The table below lists the band gap and maximum atomic spin moment of 15 crystals of three elements, calculated with PBEsol+U in VASP. Prior to these calculations, all structures were relaxed with r2SCAN. It should be added that the mean atomic mass follows from the formula alone and is not an outcome of the calculations.

| crystal | structure | mean atomic mass (u) | band gap (eV) | max. spin moment of an atom (μB) |
|---|---|---|---|---|
| MnCO3 | R-3c | 22.99 | 3.9 | 4.649 |
| RbFeF4 | P4/mmm | 36.22 | 3.4 | 4.387 |
| MnTlF3 | cubic perovskite | 63.26 | 3.3 | 4.644 |
| TiCoO3 | R-3 | 30.96 | 2.6 | 2.734 |
| NiWO4 | P2/c | 51.09 | 2.5 | 1.807 |
| BiFeO3 | R3c | 62.56 | 2.4 | 4.268 |
| TiVO3 | R3c | 29.36 | 0.9 | 2.382 |
| Mn2TeSe | P4/mmm | 79.11 | 0.5 | 4.542 |
| CrCuS2 | R3m | 44.92 | 0.5 | 3.144 |
| MgNi2O4 | spinel | 29.38 | 0.0 | 1.333 |
| V2WO6 | P4_2/mnm | 42.41 | 0.0 | 1.855 |
| CrAg2O2 | P-3m1 | 59.95 | 0.0 | 2.837 |
| Ti3WO8 | Immm | 37.95 | 0.0 | 0.821 |
| LaVO3 | R-3c | 47.57 | 0.0 | 1.858 |
| NiCuO2 | R-3m | 38.56 | 0.0 | 1.451 |

Among the crystals in the table, MnCO3 has the largest maximum atomic spin moment, at 4.649 μB, and Ti3WO8 has the smallest maximum atomic spin moment, at 0.821 μB. For most pairs of crystals in the table, the one with the larger band gap also has the larger maximum atomic spin moment.

An exception is NiWO4. Its band gap (2.5 eV) is larger than that of CrAg2O2 (0.0 eV), yet its maximum atomic spin moment, 1.807 μB, is smaller than the 2.837 μB of CrAg2O2. A further exception concerns TiCoO3 and Mn2TeSe: TiCoO3 has the larger band gap (2.6 eV against 0.5 eV), yet its maximum atomic spin moment is smaller than that of Mn2TeSe (2.734 μB against 4.542 μB). The 3 crystals that contain manganese have a mean maximum atomic spin moment of 4.612 μB, compared with 2.406 μB for the remaining ones.